## Calculated longitudinal speed of sound, Debye temperature and lattice parameter b for crystals of space group P2/m that contain gold

The table lists 8 crystals of space group P2/m that contain gold with their longitudinal speed of sound, Debye temperature and lattice parameter b. Every value comes from my EAM calculations in LAMMPS.

| crystal | longitudinal speed of sound (km/s) | elastic Debye temperature (K) | b (Å) |
|---|---|---|---|
| NiCu2Au | 3.51 | 217.94 | 2.72 |
| Ni2AgAu | 3.95 | 241.18 | 2.74 |
| Ni2Cu3Au3 | 3.38 | 211.10 | 2.76 |
| AgAuPt2 | 3.83 | 214.31 | 2.78 |
| Ni2CuAu5 | 3.53 | 203.46 | 2.80 |
| Ag2Au2Pt | 3.49 | 198.25 | 2.81 |
| AgAu2Pt | 3.36 | 181.45 | 2.82 |
| Au2PdPt | 3.62 | 191.63 | 2.82 |

The 4 crystals that contain platinum have a mean lattice parameter b of 2.81 Å. For the others it is 2.75 Å. As far as I can see, lattice parameter b tends to drop as Debye temperature rises in this set. An exception I noticed is Ni2AgAu: its Debye temperature of 241.18 K is above the 217.94 K of NiCu2Au, but its lattice parameter b, 2.74 Å, is larger than the 2.72 Å I get for NiCu2Au.